These are my MACE-MPA-0+D3(BJ) results from MACE 0.3.16 for 10 rhenium-doped crystals, listing the change in volume per atom and distance to the site's neighbours of each.

\begin{tabular}{lrrrr}
\hline
crystal & crystal structure & defect & change in volume (\%) & mean distance to neighbours (Å) \\
\hline
Mo4Te3Se2S3 & P3m1 & Re-doped, cell of 36 atoms & -0.343 & 2.6154 \\
Mo2Se3S & P3m1 & Re-doped, cell of 24 atoms & -0.067 & 2.5084 \\
Mo2SeS3 & P-6m2 & Re-doped, cell of 36 atoms & 0.283 & 2.4579 \\
Mo2TeS3 & P3m1 & Re-doped, cell of 24 atoms & 1.207 & 2.3956 \\
WMoSe2S2 & P-6m2 & Re-doped, cell of 24 atoms & 0.745 & 2.3944 \\
Mo4SeS7 & Pm & Re-doped, cell of 24 atoms & 1.200 & 2.3916 \\
MoS2 & P6\_3/mmc & Re-doped, cell of 24 atoms & 1.441 & 2.3885 \\
WMo3S8 & P-6m2 & Re-doped, cell of 48 atoms & 0.682 & 2.3882 \\
InP & wurtzite & Re-doped, cell of 36 atoms & -1.851 & 2.3315 \\
ZnS & P6\_3mc & Re-doped, cell of 36 atoms & -0.305 & 2.2706 \\
\hline
\end{tabular}

I get the largest change in volume per atom for Re-doped MoS2, 1.441 %, and the smallest change in volume per atom for Re-doped InP, -1.851 %. I can't see any clear relation between the change in volume per atom and the distance to the site's neighbours in this table.